The table lists the defect formation energy and outward shift of the neighbours of 14 point defects in crystals that contain magnesium, calculated with r2SCAN in the unnamed plane-wave code.

```
crystal,crystal structure,defect,defect formation energy (eV),mean outward shift of neighbours (Å)
Mg2GeSnO6,R3,"Sn vacancy, cell of 39 atoms",10.9,0.18
MgCo2O4,spinel,"O vacancy, cell of 27 atoms",4.5,-0.07
Mg2SnS3,Immm,"S vacancy (site 2 of 2), cell of 29 atoms",3.4,-0.08
LaMgGa,P-62m,"La vacancy, cell of 26 atoms",3.2,-0.02
MgIn4HgS8,F-43m,"S vacancy (next to 3 In and 1 Mg), cell of 27 atoms",3.1,-0.03
Mg3Zn2O5,I4/mmm,"Zn-on-Mg antisite (site 2 of 2), cell of 50 atoms",2.8,0.02
MgZn6Te7,R3m,"Zn vacancy (site 5 of 6), cell of 41 atoms",2.7,-0.13
Mg2Cd2Te3Se,Pmmm,"Se vacancy, cell of 31 atoms",2.7,0.27
MgCd5S6,P3m1,"Cd-on-Mg antisite, cell of 48 atoms",1.7,0.07
MgNbPt2,P4/mmm,"Nb-on-Mg antisite, cell of 32 atoms",1.6,0.00
CaMg2,P6_3/mmc,"Ca-on-Mg antisite (12-fold site), cell of 36 atoms",0.9,0.09
MgTiO3,–,"Ti-on-Mg antisite, sheet, cell of 30 atoms",0.7,-0.11
Li2Mg,Cmcm,"Li-on-Mg antisite, cell of 36 atoms",0.0,0.00
MgIn7,Fm-3m,"Mg-on-In antisite (next to 12 In), cell of 32 atoms",-0.3,-0.04
```

Knowing the outward shift of the neighbours of a crystal in this table says little about its defect formation energy. Of all entries, the Sn vacancy in Mg2GeSnO6 reaches the highest defect formation energy with 10.9 eV, while the Mg-on-In antisite in MgIn7 stays at -0.3 eV, the lowest value listed. The mean defect formation energy is 4.7 eV for the 4 crystals that contain oxygen and 1.9 eV for all others.